For 16 crystals that contain magnesium, we calculated minimum direct gaps with PBE0 in VASP 6.6.1. The results are in the table. The relaxed structures come from PBEsol. The column with mean atomic mass needs no calculation. The formula fixes it.

<table>
<tr><th>crystal</th><th>minimum direct gap (eV)</th><th>mean atomic mass (u)</th></tr>
<tr><td>Mg3ZnO4 (P3m1)</td><td>4.66</td><td>25</td></tr>
<tr><td>Mg3CdSiSnO8 (R3m)</td><td>4.35</td><td>33</td></tr>
<tr><td>MgCdSeS (P3m1)</td><td>3.14</td><td>62</td></tr>
<tr><td>MgCd2TeS2 (P3m1)</td><td>1.71</td><td>73</td></tr>
<tr><td>MgCdTe2 (P3m1)</td><td>2.89</td><td>98</td></tr>
<tr><td>Mg4AsCl5 (P-62m)</td><td>4.29</td><td>35</td></tr>
<tr><td>MgZnCd2S4 (P3m1)</td><td>3.41</td><td>55</td></tr>
<tr><td>MgZnCd2Se4 (P3m1)</td><td>2.66</td><td>79</td></tr>
<tr><td>MgZnCd2O4 (P3m1)</td><td>2.23</td><td>47</td></tr>
<tr><td>MgZnCd2Te4 (P3m1)</td><td>2.54</td><td>103</td></tr>
<tr><td>MgBe2N2 (P-3m1)</td><td>7.19</td><td>14</td></tr>
<tr><td>Mg4GeSn (P4/mmm)</td><td>0.99</td><td>48</td></tr>
<tr><td>Mg2SnO4 (spinel)</td><td>4.43</td><td>33</td></tr>
<tr><td>Mg2Pb2TeSe3 (R3m)</td><td>2.33</td><td>103</td></tr>
<tr><td>Mg2ZrTiO6 (P4/mmm)</td><td>3.24</td><td>28</td></tr>
<tr><td>MgZnCd2O4 (Pm)</td><td>2.74</td><td>47</td></tr>
</table>

The minimum direct gap is largest for MgBe2N2, with 7.19 eV, and smallest for Mg4GeSn, with 0.99 eV. In most cases, the crystal with the larger minimum direct gap has the lower mean atomic mass. MgCdTe2 is an exception. Its minimum direct gap is larger than that of MgZnCd2O4 (P3m1) (2.89 eV against 2.23 eV), but its mean atomic mass is higher (98 u against 47 u). The minimum direct gap follows no single direction down the group. The values are MgZnCd2O4 (P3m1) 2.23 eV, MgZnCd2S4 3.41 eV, MgZnCd2Se4 2.66 eV, MgZnCd2Te4 2.54 eV.